Here 9 crystals that contain carbon are set out with their volume per atom and formation energy. None of these figures is measured: each was computed with SevenNet-l3i5 in SevenNet.

```
crystal,structure,volume per atom (Å³),formation energy (eV/atom)
Nb2CN,P-6m2,11.328,-0.765
NbWC,P3m1,13.656,-0.252
TaNb2CN2,P-6m2,11.277,-0.760
Cr2AlC,P6_3/mmc,11.120,-0.263
Ti2NbCN2,I4mm,10.278,-1.259
HfSiC2,P6_3mc,13.629,-0.044
SrAg4CS,P-6m2,21.060,0.414
Zr2Hf3C5,Immm,12.824,-0.944
Si2C,Imm2,13.219,0.090
```

At one end of the range of volumes per atom stands SrAg4CS, with 21.060 Å³. At the other end is Ti2NbCN2, with 10.278 Å³. As a general tendency, where the volume per atom is larger, the formation energy is higher too. Compare Zr2Hf3C5 with Cr2AlC. The volume per atom of Zr2Hf3C5 is larger (12.824 Å³ against 11.120 Å³), while its formation energy is lower (-0.944 eV/atom against -0.263 eV/atom). Splitting the table, the mean volume per atom is 10.961 Å³ for the 3 crystals that contain nitrogen and 14.251 Å³ for the remaining ones.

It should be borne in mind that such calculations cannot tell us whether every one of these crystals can be made. Some exist only on paper.